### Computed transverse speed of sound and density of selected crystals of space group R3 that contain oxygen

Below are the transverse speed of sound and density of 13 crystals of space group R3 that contain oxygen. They were calculated, not measured. The method was SevenNet-0+D3(BJ), and the program was SevenNet.

```
crystal    transverse speed of sound (km/s)  density (g/cm³)
ScGa2InO6                              3.39             5.92
Y2AlGaO6                               3.71             5.71
Sc3BiO6                                3.21             5.78
MgCdSn2O6                              2.92             6.34
LuIn3O6                                2.69             7.76
Zn2GeSnO6                              2.47             6.38
LaY2ScO6                               3.16             5.21
AlInO3                                 3.57             5.94
MgHf2ZnO6                              2.76             7.81
ScAl2InO6                              4.22             5.10
AlGaIn2O6                              3.36             6.36
KLiBi2O6                               2.64             6.71
Lu2AlGaO6                              3.18             7.99
```

Lu2AlGaO6 has the highest density of the table, 7.99 g/cm³. ScAl2InO6 has the lowest, 5.10 g/cm³. In most pairs of crystals, the one with the higher transverse speed of sound has the lower density. An exception appears with AlInO3 and LaY2ScO6. With 3.57 km/s, AlInO3 has the higher transverse speed of sound, while LaY2ScO6 has 3.16 km/s. The density of AlInO3, 5.94 g/cm³, is higher than the 5.21 g/cm³ of LaY2ScO6. Sc3BiO6 and Lu2AlGaO6 are close in transverse speed of sound, with 3.21 km/s and 3.18 km/s. They are far apart in density, with 5.78 g/cm³ and 7.99 g/cm³.